# Minimum direct gap, elastic constant C44 and Young's modulus calculated for crystals that contain zirconium

GPAW 26.7.0 calculations at the PBEsol level were carried out for 14 crystals that contain zirconium, and the resulting minimum direct gap, elastic constant C44 and Young's modulus are tabulated below.

```
crystal,structure,minimum direct gap (eV),C44 (GPa),Young's modulus (GPa)
ZrCu2WO6,R-3,0.511,63.8,142
ZrNiGe,half-Heusler,0.994,86.2,219
Cs2ZrI6,Fm-3m,1.684,7.9,15
ZrSnSe4,I-4,1.066,9.5,17
SrZrSeO2,P4/mmm,2.216,31.4,156
ZrSiS4,I4_1/amd,1.709,45.7,109
Lu2Zr2O7,Fd-3m,2.296,84.0,237
Ba2ZrO4,I4/mmm,3.167,45.6,154
ZrO2,I4_1/amd,4.108,17.3,106
ZrPtGe,half-Heusler,1.845,79.2,172
ZrGeO4,I-4m2,3.350,40.0,153
ZrO2,rutile,3.611,95.6,250
ZrPbSeO2,P4/mmm,0.946,20.6,138
ZrPdSn,half-Heusler,1.034,69.0,161
```

- The highest Young's modulus in the table is found for ZrO2 (rutile) (250 GPa), the lowest for Cs2ZrI6 (15 GPa).
- The elastic constant C44 is mostly higher where the Young's modulus is higher.
- An exception is formed by SrZrSeO2 and ZrCu2WO6: the Young's modulus of SrZrSeO2 (156 GPa) is higher than that of ZrCu2WO6 (142 GPa), yet its elastic constant C44 (31.4 GPa) is lower than that of ZrCu2WO6 (63.8 GPa).